For 8 crystals of three elements, the table reports the minimum direct gaps. These are calculated values: VASP 6.6.1 was used with evGW0@PBEsol throughout. Before these calculations, all structures were relaxed with a different method, r2SCAN. Unlike the other columns, the mean atomic mass was not calculated but taken from the formula of each crystal.

```
crystal           minimum direct gap (eV)  mean atomic mass (u)
BaWO4 (I4_1/a)                      7.553                    64
GaAl3N4 (P-43m)                     4.979                    26
HfSnS4 (I-4)                        3.271                    71
BaWS4 (I4_1/a)                      3.093                    75
BaWSe4 (I4_1/a)                     2.291                   106
ZnCd3S4 (I-42m)                     2.286                    66
GaTlSe2 (I4/mcm)                    1.162                   108
Ge3Te2Se (P-3m1)                    0.298                    92
```

The mean atomic mass and the minimum direct gap tend to run in opposite directions here: a higher mean atomic mass usually comes with a smaller minimum direct gap. Compare BaWS4 with ZnCd3S4. Although BaWS4 has the higher mean atomic mass (75 u, against 66 u for ZnCd3S4), its minimum direct gap of 3.093 eV is larger than the 2.286 eV of ZnCd3S4. BaWO4 has the largest minimum direct gap in this set, 7.553 eV, while Ge3Te2Se has the smallest, 0.298 eV.